# Calculated minimum direct gaps of crystals of space group P4/mmm

The table below lists the minimum direct gaps of 11 crystals of space group P4/mmm, calculated with G0W0@LDA in ABINIT 10.8.3. Prior to these calculations, all structures were relaxed with PBE. The mean atomic mass is determined by the formula of each crystal and is therefore independent of the calculations.

```
crystal,mean atomic mass (u),minimum direct gap (eV)
YHF2,32.0,7.8
CsRbCl2,72.3,7.4
ScHF2,21.0,6.8
CdPbF4,65.9,5.9
CsTlIBr,136.0,4.4
BaSrO2,64.2,4.1
CsPbBr2Cl,107.1,3.0
Mg2TeS,52.1,2.3
ScInN2,46.9,1.4
BaPbO2,94.1,1.3
YAlN2,36.0,0.7
```

No clear relation between mean atomic mass and minimum direct gap is apparent in this table. Among the crystals in the table, YHF2 has the largest minimum direct gap, at 7.8 eV, and YAlN2 has the smallest minimum direct gap, at 0.7 eV.